## Computed Fermi velocity and density of states near the Fermi level of selected elemental crystals

This table collects calculated Fermi velocity and density of states near the Fermi level for 7 elemental crystals. The calculations were carried out in the unnamed plane-wave code with PBE.

<table>
<tr><th>crystal</th><th>mean Fermi velocity (×10⁵ m/s)</th><th>DOS within 0.2 eV of the Fermi level (states/eV per atom)</th></tr>
<tr><td>Pt (hcp)</td><td>3.64</td><td>1.952</td></tr>
<tr><td>Cr (hcp)</td><td>3.15</td><td>1.557</td></tr>
<tr><td>Ca (fcc)</td><td>3.85</td><td>1.310</td></tr>
<tr><td>Mo (fcc)</td><td>5.31</td><td>1.300</td></tr>
<tr><td>Co (fcc)</td><td>3.74</td><td>1.174</td></tr>
<tr><td>S (Cmmm)</td><td>14.62</td><td>0.462</td></tr>
<tr><td>Tl (hcp)</td><td>10.53</td><td>0.449</td></tr>
</table>

S comes out with the highest Fermi velocity in the table, 14.62 ×10⁵ m/s, whilst Cr has the lowest Fermi velocity, 3.15 ×10⁵ m/s. On the whole, crystals with a higher Fermi velocity have a lower density of states near the Fermi level, although the pattern is not perfect. Pt goes against this. Its Fermi velocity is higher than that of Cr (3.64 ×10⁵ m/s against 3.15 ×10⁵ m/s), yet its density of states near the Fermi level is higher (1.952 states/eV per atom against 1.557 states/eV per atom).